For 13 point defects in crystals that contain barium, the distance to the site's neighbours and density of states near the Fermi level were calculated with PBE using GPAW 26.7.0, and the table gives the results.

```
crystal     crystal structure                                            defect  mean distance to neighbours (Å)  DOS within 0.4 eV of the Fermi level (states/eV per atom)
Ba2TiNbO6              P4/mmm                                          16.7% Cl                             2.92                                                      0.337
BaHfAl4                 F-43m                        Zr-doped, cell of 24 atoms                             3.35                                                      0.610
Ba3N                 P6_3/mcm                                          16.7% Ca                             2.40                                                      0.873
BaSrZn2Ge2              P-6m2                         Y-doped, cell of 24 atoms                             3.41                                                      0.428
BaZnCuAs2               I-4m2                                            20% Ni                             2.35                                                      0.413
BaNaLi4Si2               Pmm2                                          12.5% Ga                             2.65                                                      0.213
BaAl4                    Immm     20% Rb, −3% biaxial strain in the (100) plane                             3.52                                                      0.293
BaPt5                  P6/mmm  25% La, −1.5% biaxial strain in the (0001) plane                             3.39                                                      0.711
BaHfCCl                   R3m                                            25% Sr                             2.77                                                      0.381
BaTi2As2O              P4/mmm                         Y-doped, cell of 24 atoms                             3.78                                                      0.634
BaCuP                P6_3/mmc                                            25% Zn                             2.43                                                      0.335
BaCaSi4                  P2/m                         Y-doped, cell of 24 atoms                             3.08                                                      0.273
BaGa4Cu3               P4/mmm                                          16.7% Co                             2.48                                                      0.516
```

Across the table, the density of states near the Fermi level says little about the distance to the site's neighbours.